### Results for crystals of four elements: minimum direct gap and effective hole mass

This page gives calculated minimum direct gap and effective hole mass for 13 crystals of four elements. The calculations were done in VASP at the PBE level. We relaxed the structures with LDA first and then ran the calculations on them.

| crystal | structure | minimum direct gap (eV) | hole mass (mₑ) |
|---|---|---|---|
| SiSnCO6 | P2 | 2.97 | 2.30 |
| Sc2AlInO6 | R3 | 3.86 | 1.83 |
| Cd4SnSeS4 | I-4m2 | 0.99 | 1.83 |
| LaYNb2O8 | C2 | 3.77 | 1.80 |
| BeGaAgS3 | P-1 | 2.15 | 1.42 |
| ZrTiPb2O6 | Amm2 | 2.21 | 0.54 |
| ScGaInN3 | C2/m | 1.88 | 0.47 |
| MgZn3Pb2Se6 | P31m | 0.71 | 0.45 |
| MgCd4SeS4 | I-4m2 | 1.35 | 0.40 |
| MgZn3Be2Se6 | P31m | 2.30 | 0.39 |
| MgZn3Hg2Se6 | P31m | 0.71 | 0.22 |
| Cd4HgSeS4 | I-4m2 | 0.74 | 0.22 |
| AlGaSbAs | P3m1 | 0.41 | 0.15 |

- The minimum direct gap ranges from 0.41 eV for AlGaSbAs up to 3.86 eV for Sc2AlInO6.
- On the whole, the minimum direct gap and the effective hole mass go up together: a larger minimum direct gap tends to come with a larger effective hole mass.
- MgZn3Be2Se6 and Cd4SnSeS4 do not follow this. The minimum direct gap of MgZn3Be2Se6 is larger (2.30 eV versus 0.99 eV), but its effective hole mass of 0.39 mₑ is smaller than the 1.83 mₑ of Cd4SnSeS4.
- Averaged over the 4 crystals that contain oxygen, the minimum direct gap is 3.20 eV. For the rest it is 1.25 eV.

These results don't settle whether each crystal can be made. Some of them have only ever existed on paper.